The rows hold 9 crystals of space group Pmm2 that contain silver. Their Debye temperature, Poisson's ratio and bulk modulus are calculated values, obtained with MACE-MPA-0 in MACE 0.3.16. The mean atomic mass is not a calculated result. It follows from the formula.

| crystal | mean atomic mass (u) | elastic Debye temperature (K) | Poisson's ratio | bulk modulus (GPa) |
|---|---|---|---|---|
| FeCo2Ni4Ag | 64.5 | 438 | 0.30 | 178.0 |
| CoAg2Sn | 98.3 | 211 | 0.38 | 92.3 |
| NiCuAg4Sb2 | 99.7 | 165 | 0.42 | 84.7 |
| In2CuAg | 100.3 | 124 | 0.40 | 40.1 |
| Co2AgIr | 104.5 | 309 | 0.32 | 148.6 |
| Ni2AgAu | 105.6 | 263 | 0.35 | 129.7 |
| Ag12Sn3Sb | 110.8 | 174 | 0.37 | 65.4 |
| Ag2AuSn | 132.9 | 143 | 0.40 | 71.2 |
| CoAgAu2 | 140.2 | 188 | 0.39 | 125.0 |

Crystals with a higher bulk modulus tend to have a higher Debye temperature. Exceptions exist. Take NiCuAg4Sb2: its bulk modulus, 84.7 GPa, is higher than that of Ag12Sn3Sb, 65.4 GPa. Yet its Debye temperature, 165 K, is lower than that of Ag12Sn3Sb, 174 K. Split the table. The 4 crystals that contain cobalt average 136.0 GPa in bulk modulus, the remaining ones 78.2 GPa. The bulk modulus ranges from 40.1 GPa for In2CuAg to 178.0 GPa for FeCo2Ni4Ag.